The table below gives the ionisation energy, band gap and electron affinity of 12 films with (110) faces, all calculated with PBE+D4 in CP2K 2026.2. For the geometries, I used structures that had been relaxed with PBE beforehand.

```
crystal         crystal structure    film  ionisation energy (eV)  band gap (eV)  electron affinity (eV)
ZnHgO2(110)                  Cmmm   6.1 Å                   5.531           0.19                     5.3
ZnO(110)              zinc blende   6.5 Å                   6.031           1.38                     4.7
InN(110)              zinc blende   5.3 Å                   5.149           0.58                     4.6
AlAs(110)             zinc blende  16.2 Å                   5.384           1.04                     4.3
CuInS2(110)                 I-42d   5.9 Å                   5.184           0.94                     4.2
InAs(110)             zinc blende   8.7 Å                   4.917           0.81                     4.1
InCuSe2(110)                I-42d   4.2 Å                   5.238           1.19                     4.0
AlN(110)                rock salt  10.1 Å                   4.668           1.09                     3.6
AlHO2(110)                   Pnma   4.1 Å                   6.563           3.96                     2.6
NaC(110)                 I4_1/acd   9.6 Å                   4.938           3.42                     1.5
BaSrCl2F2(110)               Imma   8.6 Å                   6.498           5.15                     1.3
BaO(110)                rock salt   7.9 Å                   2.724           1.66                     1.1
```

The table suggests that the electron affinity tends to be smaller in crystals whose band gap is larger, at least as a rule. Take ZnO(110) and InAs(110), which do not fit: the band gap of ZnO(110) is larger (1.38 eV, against 0.81 eV for InAs(110)), whilst its electron affinity is larger (4.7 eV, against 4.1 eV). The band gap ranges from 0.19 eV for ZnHgO2(110) up to 5.15 eV for BaSrCl2F2(110).